For 9 crystals of space group C2/m that contain arsenic, longitudinal speed of sound and volume per atom were calculated with PET-OMAD-S using UPET. The results are given below.

```
crystal     longitudinal speed of sound (km/s)  volume per atom (Å³)
BaZnPdAs2                                3.547                21.562
BaSrCd4As4                               3.710                25.942
BaMg2BiAs                                3.762                29.798
Ca6As2PI3                                3.901                29.367
CaAs3                                    4.082                22.244
AlGaSbAs                                 4.289                20.240
NbAs2                                    5.424                17.766
Sc6As2S                                  5.761                19.717
NbAsP                                    6.195                16.617
```

The longitudinal speed of sound ranges from 3.547 km/s for BaZnPdAs2 to 6.195 km/s for NbAsP. The data show a tendency for longitudinal speed of sound to decrease as volume per atom increases: entries with a larger volume per atom mostly have a lower longitudinal speed of sound. The tendency does not hold for Ca6As2PI3 compared with BaZnPdAs2. With volume per atom values of 29.367 Å³ and 21.562 Å³, their longitudinal speeds of sound are 3.901 km/s and 3.547 km/s, so the longitudinal speed of sound of Ca6As2PI3 is higher. Averaged over the 3 entries that contain barium, the longitudinal speed of sound is 3.673 km/s, compared with 4.942 km/s for the rest.